Results for crystals that contain oxygen: band gap and net spin moment per atom

For 9 crystals that contain oxygen, the band gap and net spin moment per atom were calculated with B3LYP using the unnamed plane-wave code, and the results are gathered in the following table. The geometries were not relaxed anew here, but taken from an earlier relaxation with PBE. The mean atomic mass requires no calculation, since it is fixed by the chemical formula alone.

```
crystal             mean atomic mass (u)  band gap (eV)  net moment per atom (μB)
GdSc4In3O12 (P3m1)                    44           2.81                       0.3
FeCuC2O6 (R-3)                        24           0.89                       0.5
GdSc2InO6 (P-3m1)                     46           3.77                       0.7
MnCO3 (R-3c)                          23           5.43                       0.0
GdScO3 (P-3m1)                        50           5.47                       1.4
Gd2O3 (P-3m1)                         72           5.91                       2.8
CoCO3 (R-3c)                          24           4.38                       0.0
NiCO3 (R-3c)                          24           5.27                       0.0
Gd3Sc4InO12 (P3m1)                    48           3.67                       1.1
```

For the 5 crystals that contain gadolinium, the net spin moment per atom averages 1.3 μB, whereas for the remaining crystals it averages 0.1 μB. Looking across the table, the mean atomic mass is mostly higher where the net spin moment per atom is larger, even if this does not hold for every pair of crystals. The comparison between FeCuC2O6 and GdSc4In3O12 does not fit this picture. The net spin moment per atom of FeCuC2O6 is 0.5 μB, larger than the 0.3 μB of GdSc4In3O12, but the mean atomic mass of FeCuC2O6 is lower, at 24 u compared with 44 u.